Calculated density, formation energy, maximum zone-centre phonon frequency without LO shift and lattice parameter a of crystals of space group R3m that contain carbon

We begin with a table of 9 crystals of space group R3m that contain carbon. It shows the density, formation energy, maximum zone-centre phonon frequency without LO shift and lattice parameter a of each crystal, calculated in UPET 0.3.1 with PET-OMAD-S.

```
crystal    density (g/cm³)  formation energy (eV/atom)  max. phonon at Γ, no LO shift (cm⁻¹)  a (Å)
NbSnC2                6.53                        0.54                                 630.8   3.46
NbSiGeC               5.12                        0.28                                 662.6   3.52
Si4Ge4SnC             4.41                        0.27                                 728.0   3.81
Si7C3                 2.88                        0.17                                 773.6   3.26
Si5GeC4               3.51                       -0.03                                 866.8   3.04
Lu4TeSeC2             8.04                       -0.48                                 565.7   3.88
Ta2Nb2C3             11.38                       -0.62                                 692.6   3.11
Nb3CN                 8.11                       -0.83                                 622.2   3.10
Hf3CN                13.25                       -1.25                                 585.9   3.23
```

The table suggests an inverse connection between density and maximum zone-centre phonon frequency without LO shift. Crystals with a higher density usually show a lower maximum zone-centre phonon frequency without LO shift. Not every crystal fits this picture. For Ta2Nb2C3 the density is 11.38 g/cm³, which is higher than the 6.53 g/cm³ of NbSnC2, but for NbSnC2 the maximum zone-centre phonon frequency without LO shift is 630.8 cm⁻¹, and that of Ta2Nb2C3, 692.6 cm⁻¹, is higher. The 4 crystals that contain silicon have a mean density of 3.98 g/cm³, while the others have a mean of 9.46 g/cm³. The density ranges from 2.88 g/cm³ for Si7C3 to 13.25 g/cm³ for Hf3CN. Calculations of this kind do not tell us whether all of these crystals can actually be made. Some of them exist only on paper.